Computed volume per atom, net spin moment per atom outside the frozen 4f shells and formation energy of crystals of four elements

The table lists volume per atom, net spin moment per atom outside the frozen 4f shells and formation energy for 8 crystals of four elements, calculated at the PBE level with VASP 6.6.1. Values of mean atomic mass come from the chemical formula rather than from the calculations.

| crystal | structure | volume per atom (Å³) | net moment per atom, without frozen 4f (μB) | mean atomic mass (u) | formation energy (eV/atom) |
|---|---|---|---|---|---|
| LaTmMn2Ag4 | Cmcm | 22.0 | 0.89 | 106.15 | 0.045 |
| Er2Fe2GeS7 | P-42_1m | 21.7 | 0.00 | 61.94 | -1.185 |
| PrCoIrP2 | P3_221 | 17.2 | 0.00 | 90.80 | -0.958 |
| Sm2Y6Fe5C12 | C2/m | 14.5 | 0.23 | 50.30 | -0.191 |
| Tb2HoNi4Ge4 | Immm | 16.9 | 0.00 | 91.64 | -0.721 |
| Nd2Fe3Ni9As7 | P-6 | 14.2 | 0.32 | 71.84 | -0.498 |
| NdY3Co16B4 | P6/mmm | 12.5 | 0.62 | 58.21 | -0.285 |
| Dy3CrNiSe7 | P6_3 | 23.4 | 0.00 | 95.92 | -1.469 |

Crystals with a larger net spin moment per atom outside the frozen 4f shells mostly have a higher formation energy as well, though not without exception. The tendency does not hold for Nd2Fe3Ni9As7 and Sm2Y6Fe5C12. With a larger net spin moment per atom outside the frozen 4f shells (0.32 μB against 0.23 μB), Nd2Fe3Ni9As7 still has a lower formation energy (-0.498 eV/atom against -0.191 eV/atom). Volumes from PBE are usually a little larger than measured ones, which makes the densities slightly too low.